Below are 11 crystals of space group R-3m that contain fluorine. Their formation energy and lattice parameter a come from calculations with PBE+U, run in VASP.

| crystal | formation energy (eV/atom) | a (Å) |
|---|---|---|
| Cs2Ni3AgF12 | −2.25 | 7.33 |
| Rb2MgFeF6 | −3.15 | 6.07 |
| Na3Li2CoF8 | −2.80 | 6.20 |
| CsK2Ni3F9 | −2.63 | 6.00 |
| Cs2Mn3SnF12 | −2.99 | 7.72 |
| K2V3TlF12 | −3.10 | 7.64 |
| Cs2LiCr3F12 | −3.13 | 7.39 |
| K2ZrMn3F12 | −3.29 | 7.62 |
| K2LiVF6 | −3.22 | 5.77 |
| Cs4Mn3CdF12 | −2.94 | 6.44 |
| Cs4Mn3NiF12 | −2.92 | 6.34 |

Knowing the lattice parameter a of a crystal here tells us little about its formation energy. The two are not clearly related. Compare Cs2Ni3AgF12 with Cs2LiCr3F12. With a lattice parameter a of 7.33 Å and 7.39 Å, the two are close. With a formation energy of −2.25 eV/atom and −3.13 eV/atom, they are not. Of all the crystals here, Cs2Mn3SnF12 has the largest lattice parameter a, with 7.72 Å. The smallest lattice parameter a is found for K2LiVF6, with 5.77 Å.